## Table: band gaps of crystals that contain nitrogen

Entries: 10 crystals that contain nitrogen. Columns: band gaps, as calculated with PBE in Quantum ESPRESSO 7.5. The mean atomic mass is not a calculated result. It follows from the formula.

| crystal | mean atomic mass (u) | band gap (eV) |
|---|---|---|
| K5I2N (P4/mmm) | 57.91 | 0.000 |
| HfTi3MoN5 (R3m) | 48.81 | 0.000 |
| Al2In2Sb2PN (P3m1) | 71.51 | 0.000 |
| TiTaNbN3 (P3m1) | 60.62 | 0.000 |
| Y2Sc9GaN12 (C2/m) | 34.18 | 0.228 |
| Ga4InN5 (R3m) | 46.37 | 0.539 |
| Ge2N2O (C2/m) | 37.85 | 0.551 |
| Si2PbN4 (I-42d) | 45.63 | 0.816 |
| Ga5InN6 (Pm) | 45.62 | 0.932 |
| YAl3Ga2N6 (P3m1) | 32.78 | 2.101 |

Mean band gap: 0.950 eV for the 4 crystals that contain gallium, 0.228 eV for the rest. The mean atomic mass tends to fall as the band gap rises, with some exceptions. Not every pair follows this. For Si2PbN4 the band gap is 0.816 eV, for Y2Sc9GaN12 it is 0.228 eV, yet the mean atomic mass of Si2PbN4, at 45.63 u, is higher than the 34.18 u of Y2Sc9GaN12.